This table holds energy above the bulk and minimum direct gap of 9 sheets that contain zirconium, each computed with PBE+D3(BJ) using VASP.

| crystal | form | energy above the bulk (J/m²) | minimum direct gap (eV) |
|---|---|---|---|
| ZrNCl | 3 layers | 0.3 | 2.140 |
| ZrCl2 | 5 layers | 0.3 | 1.455 |
| ZrHfP2Cl2 | single layer | 0.4 | 2.031 |
| ZrHfI2N2 | 2 layers | 0.4 | 1.901 |
| ZrHf4S10 | single layer | 0.4 | 1.165 |
| ZrHfSeS5 | 2 layers | 0.4 | 0.910 |
| ZrSeS | 5 layers | 0.5 | 1.142 |
| ZrSe2 | 4 layers | 0.5 | 1.021 |
| ZrPI | 2 layers | 0.6 | 0.808 |

ZrNCl has the largest minimum direct gap (2.140 eV), ZrPI the smallest (0.808 eV). Where the minimum direct gap is larger, the energy above the bulk is lower in most cases. ZrHfP2Cl2 and ZrCl2 run against this: ZrHfP2Cl2 has the larger minimum direct gap (2.031 eV against 1.455 eV), yet its energy above the bulk is higher, 0.4 J/m² against 0.3 J/m². Mean minimum direct gap: 1.875 eV for the 3 crystals that contain chlorine, 1.158 eV for the rest.